Point defects in crystals that contain germanium compared by distance to the site's neighbours and change in volume per atom

Here we look at 11 point defects in crystals that contain germanium. For each one, the distance to the site's neighbours and change in volume per atom were computed with PET-OMat-S, using UPET, and the results are collected in the table.

| crystal | crystal structure | defect | mean distance to neighbours (Å) | change in volume (%) |
|---|---|---|---|---|
| Si2GeC | P-4m2 | As-doped, cell of 32 atoms | 2.36 | 0.1 |
| Si4Ge3 | R3m | 4.17% P | 2.38 | -0.3 |
| SiGeO4 | Cmmm | 25% N, +1% biaxial strain in the (001) plane | 1.88 | 2.1 |
| GeO2 | P3_221 | 5.56% N | 1.85 | -0.3 |
| GeTe | R3m | 6.25% Fe | 2.94 | -1.5 |
| Ca3GeS | Pnma | 25% N | 2.48 | -4.6 |
| Ge3N4 | P6_3/m | Al-doped, cell of 28 atoms | 1.86 | 0.2 |
| SiGe2 | P3m1 | 4.17% Sb | 2.62 | 1.5 |
| Si2GeSn | P-4m2 | 12.5% Mg, +2% biaxial strain in the (001) plane | 2.59 | 0.7 |
| PtGe2 | Pnnm | 25% Ga, +1% biaxial strain in the (100) plane | 2.59 | 1.1 |
| Si5GeSn2 | P-42m | Ga-doped, cell of 32 atoms | 2.45 | 0.1 |

The distance to the site's neighbours and the change in volume per atom do not follow each other in any clear way across these crystals. The largest change in volume per atom belongs to SiGeO4 with 25% N (2.1 %), the smallest to Ca3GeS with 25% N (-4.6 %).